**Crystals that contain lithium: maximum zone-centre phonon frequency without LO shift and mean nearest-neighbour distance**

Here are 8 crystals that contain lithium. The maximum zone-centre phonon frequency without LO shift and mean nearest-neighbour distance in each row come from rev-vdW-DF2 calculations run in Quantum ESPRESSO.

| crystal | structure | max. phonon at Γ, no LO shift (cm⁻¹) | mean nearest-neighbour distance (Å) |
|---|---|---|---|
| LiPO2 | P4mm | 586.40 | 1.845 |
| LiAsO2 | P4mm | 590.90 | 1.931 |
| LiF | I4/mmm | 456.94 | 1.950 |
| LiSbO2 | P4mm | 517.13 | 2.000 |
| LiBiO2 | P4mm | 469.02 | 2.058 |
| LiCl | I4/mmm | 273.73 | 2.473 |
| LiBr | I4/mmm | 256.78 | 2.617 |
| LiI | I4/mmm | 249.22 | 2.826 |

Crystals with a larger mean nearest-neighbour distance mostly have a lower maximum zone-centre phonon frequency without LO shift. Compare LiAsO2 and LiPO2. The mean nearest-neighbour distance of LiAsO2 is larger, 1.931 Å against 1.845 Å, but its maximum zone-centre phonon frequency without LO shift is higher: 590.90 cm⁻¹ against 586.40 cm⁻¹.

The mean nearest-neighbour distance ranges from 1.845 Å for LiPO2 up to 2.826 Å for LiI. The mean nearest-neighbour distance rises steadily down the group: LiPO2 1.845 Å, LiAsO2 1.931 Å, LiSbO2 2.000 Å, LiBiO2 2.058 Å.